# Crystals that contain molybdenum: shear modulus, longitudinal speed of sound and density

This entry holds the shear modulus, longitudinal speed of sound and density of 9 crystals that contain molybdenum, as calculated with r2SCAN in the unnamed plane-wave code. The mean atomic mass is not a calculated result. It follows directly from the formula.

```
crystal           mean atomic mass (u)  shear modulus (GPa)  longitudinal speed of sound (km/s)  density (g/cm³)
VMoN2 (P-6m2)                       44               236.08                                9.30            7.804
NbMoN2 (P-6m2)                      54               195.80                                8.41            8.604
TaMoN2 (P-6m2)                      76               197.66                                7.16           12.113
WMoN2 (P-6m2)                       77               166.91                                6.90           12.582
WMo3 (Fm-3m)                       118               135.55                                6.10           12.463
NbMo (CsCl type)                    94                78.28                                5.91            9.402
WMo (CsCl type)                    140               145.44                                5.77           14.741
WMo (P4/nmm)                       140               142.19                                5.74           14.733
W3Mo (Fm-3m)                       162               152.17                                5.49           16.971
```

Of all entries, VMoN2 shows the highest shear modulus (236.08 GPa) and NbMo the lowest (78.28 GPa). Broadly, a higher shear modulus comes with a higher longitudinal speed of sound in this table, although the pattern is not strict. W3Mo and WMo3 go against this tendency. W3Mo has the higher shear modulus (152.17 GPa against 135.55 GPa), yet its longitudinal speed of sound is lower (5.49 km/s against 6.10 km/s). Down the group the shear modulus neither rises nor falls all the way: VMoN2 236.08 GPa, NbMoN2 195.80 GPa, TaMoN2 197.66 GPa. Averaged over the 4 crystals that contain nitrogen, the shear modulus is 199.11 GPa. For the rest it is 130.73 GPa.